The table lists 19 point defects in crystals that contain sulfur with their gap between filled and empty levels, maximum shift of a host atom and defect formation energy. All values were calculated with r2SCAN+D3(BJ) in the unnamed plane-wave code.

| crystal | crystal structure | defect | gap between filled and empty levels (eV) | max. shift of a host atom (Å) | defect formation energy (eV) |
|---|---|---|---|---|---|
| Mo4Te3Se4S | P3m1 | Se-on-Te antisite (site 1 of 3), cell of 48 atoms | 0.1 | 0.04 | −0.81 |
| Ga3InSe2S2 | P3m1 | S-on-Se antisite (site 1 of 2), cell of 32 atoms | 1.5 | 0.03 | −0.26 |
| WMoS4 | Pm | W-on-Mo antisite, cell of 36 atoms | 1.1 | 0.01 | 0.21 |
| Ti2Sn3Se4S6 | P3m1 | Se-on-S antisite (site 4 of 6), cell of 45 atoms | 0.3 | 0.05 | 0.30 |
| Li2In2SeS3 | C2 | Se-on-S antisite (site 2 of 2), cell of 48 atoms | 2.5 | 0.14 | 0.33 |
| Sn2SeS3 | P-3m1 | S vacancy, cell of 35 atoms | 0.7 | 0.58 | 2.23 |
| WSeS | Pm | Se vacancy (site 3 of 4), cell of 23 atoms | 0.7 | 0.09 | 3.15 |
| WMo2S6 | – | S vacancy, sheet, cell of 35 atoms | 1.2 | 0.09 | 3.17 |
| Mo2SeS3 | Pm | S vacancy (site 1 of 3), cell of 35 atoms | 0.6 | 0.09 | 3.40 |
| AlGa7Se5S3 | P3m1 | S vacancy (site 2 of 3), cell of 47 atoms | 0.6 | 0.25 | 3.71 |
| Mo4Te3S5 | P3m1 | Mo vacancy (site 1 of 4), cell of 35 atoms | 0.0 | 0.21 | 4.14 |
| Hf5Se9S | P3m1 | Se vacancy (site 5 of 9), cell of 44 atoms | 0.0 | 0.35 | 4.15 |
| Al4Se3S | P3m1 | S vacancy, cell of 31 atoms | 0.8 | 0.12 | 4.43 |
| W2Mo3Se7S3 | Cm | S-on-Mo antisite (next to 6 Se), cell of 30 atoms | 0.2 | 0.15 | 5.18 |
| MoSeS | Pnma | Mo vacancy, cell of 23 atoms | 0.1 | 0.54 | 5.78 |
| TiSnS4 | P-3m1 | Ti vacancy, cell of 23 atoms | 1.3 | 0.80 | 5.86 |
| W2Mo2TeS7 | P3m1 | Mo vacancy (site 1 of 2), cell of 35 atoms | 0.4 | 0.34 | 6.48 |
| TiS3 | P2_1/m | Ti vacancy, cell of 31 atoms | 0.0 | 0.21 | 7.59 |
| Hf3Se5S | Cm | Hf vacancy (next to 1 S and 5 Se), cell of 26 atoms | 0.0 | 0.21 | 8.25 |

The defect formation energy and the maximum shift of a host atom tend to rise together. Where the defect formation energy is higher, the maximum shift of a host atom is mostly larger too. The S-on-Mo antisite in W2Mo3Se7S3 and the S vacancy in Sn2SeS3 form an exception. The defect formation energy of the S-on-Mo antisite in W2Mo3Se7S3 is 5.18 eV, against 2.23 eV for the S vacancy in Sn2SeS3. The maximum shift of a host atom of the S-on-Mo antisite in W2Mo3Se7S3 is 0.15 Å, which is smaller than the 0.58 Å of the S vacancy in Sn2SeS3. The maximum shift of a host atom ranges from 0.01 Å for the W-on-Mo antisite in WMoS4 to 0.80 Å for the Ti vacancy in TiSnS4.

Defect energies are given for neutral defects. The reference for exchanged atoms is the pure elements.